### Density, band gap, mean nearest-neighbour distance and formation energy of crystals of space group Cmcm that contain oxygen

Below are density, band gap, mean nearest-neighbour distance and formation energy for 8 crystals of space group Cmcm that contain oxygen. All values come from rev-vdW-DF2 calculations run in VASP.

```
crystal   density (g/cm³)  band gap (eV)  mean nearest-neighbour distance (Å)  formation energy (eV/atom)
BaCdTeO               6.3          0.791                               2.5350                      -1.503
AgBiCl2O              6.4          1.130                               2.4760                      -0.924
CaCdTeO               5.4          0.000                               2.4757                      -1.224
Pb2O3                 9.9          0.874                               2.2648                      -1.127
Sb2O3                 5.7          1.168                               2.0788                      -1.206
WO2F2                 6.5          2.475                               1.8215                      -2.526
Si2O3                 3.2          0.707                               1.7934                      -2.077
MnSeO4                4.2          0.000                               1.7493                      -1.007
```

Crystals with larger band gaps mostly have higher densities as well. Sb2O3 and Pb2O3 go against this. Sb2O3 has the larger band gap (1.168 eV against 0.874 eV), yet its density, 5.7 g/cm³, is lower than that of Pb2O3, 9.9 g/cm³.